The table lists gap between filled and empty levels and maximum atomic spin moment for 9 point defects in crystals that contain oxygen, calculated with HSE06 in VASP. The geometries are those obtained from an earlier relaxation with PBEsol.

| crystal | crystal structure | defect | gap between filled and empty levels (eV) | max. spin moment of an atom (μB) |
|---|---|---|---|---|
| ScGa2InO6 | R3 | 25% Zn | 0.000 | 0.1 |
| AlHO2 | Pnma | 12.5% Mg | 0.000 | 0.2 |
| BaSr2O3 | P-3m1 | Sr vacancy, cell of 23 atoms | 0.087 | 0.3 |
| BaTi2PbO6 | Pmm2 | 16.7% N | 0.308 | 0.6 |
| La2O3 | P-3m1 | P-doped, +1.5% biaxial strain in the (0001) plane, cell of 30 atoms | 1.108 | 0.3 |
| YScTa2O8 | P2 | Mo-doped, cell of 24 atoms | 1.998 | 0.8 |
| GeSn3O8 | Immm | N-doped, cell of 24 atoms | 2.795 | 0.6 |
| LuScTi2O7 | C2 | 25% V | 2.840 | 0.9 |
| HfSnO4 | Cmmm | N-doped, cell of 24 atoms | 2.986 | 0.6 |

Crystals with a larger maximum atomic spin moment mostly have a larger gap between filled and empty levels as well. Compare Mo-doped YScTa2O8 (maximum atomic spin moment 0.8 μB, gap between filled and empty levels 1.998 eV) with N-doped HfSnO4 (maximum atomic spin moment 0.6 μB, gap between filled and empty levels 2.986 eV). Here the crystal with the larger maximum atomic spin moment has the smaller gap between filled and empty levels.